### Computed shear modulus and elastic constant C44 of crystals of space group F-43m

Each row of the table is one of 7 crystals of space group F-43m, and the columns give the shear modulus and elastic constant C44. All values come from calculations with MACE-MPA-0, run in MACE 0.3.16.

| crystal | shear modulus (GPa) | C44 (GPa) |
|---|---|---|
| TaCo4W | 89.98 | 93 |
| FeMo4Se8 | 38.77 | 38 |
| TaPd5 | 67.18 | 71 |
| InCo4AuSe8 | 26.79 | 33 |
| LiTi4TlO8 | 25.67 | 26 |
| Cr4InCuS8 | 36.70 | 41 |
| NbMnAlCo | 95.50 | 115 |

Looking at the elastic constant C44 and the shear modulus side by side, the two tend to rise together. Not every pair follows the trend. Cr4InCuS8, whose elastic constant C44 is higher than that of FeMo4Se8 (41 GPa versus 38 GPa), has a shear modulus of 36.70 GPa, which is lower than the 38.77 GPa found for FeMo4Se8. The shear modulus ranges from 25.67 GPa for LiTi4TlO8 to 95.50 GPa for NbMnAlCo. The 3 crystals that contain cobalt have a mean shear modulus of 70.76 GPa, and the others one of 42.08 GPa.